Table of volume per atom and density for crystals of space group P6/mmm that contain oxygen

For this table I ran VASP 6.6.1 with PBE on 7 crystals of space group P6/mmm that contain oxygen and took their volume per atom and density from the output. The column with the mean atomic mass is taken from the formula, not from the calculations. PBE usually gives volumes slightly larger than measured, and so densities slightly too low.

| crystal | volume per atom (Å³) | mean atomic mass (u) | density (g/cm³) |
|---|---|---|---|
| Ta4O | 21.2 | 148.0 | 11.6 |
| CaHf3O2 | 16.7 | 101.3 | 10.1 |
| AlO4 | 10.3 | 18.2 | 2.9 |
| Sn2TeO | 25.7 | 95.3 | 6.2 |
| BeCd2O | 19.5 | 62.5 | 5.3 |
| Li2TaO2 | 9.8 | 45.4 | 7.7 |
| CdBiO4 | 12.6 | 64.2 | 8.5 |

The spread in density is set by Ta4O, at 11.6 g/cm³, and AlO4, at 2.9 g/cm³. I see a general trend: a higher mean atomic mass usually comes with a higher density. An exception I noticed is Sn2TeO: its mean atomic mass of 95.3 u is above the 45.4 u of Li2TaO2, but its density, 6.2 g/cm³, is lower than the 7.7 g/cm³ I get for Li2TaO2. For Sn2TeO the volume per atom is 25.7 Å³, against 9.8 Å³ for Li2TaO2. That is what makes Sn2TeO less dense, even with its heavier atoms.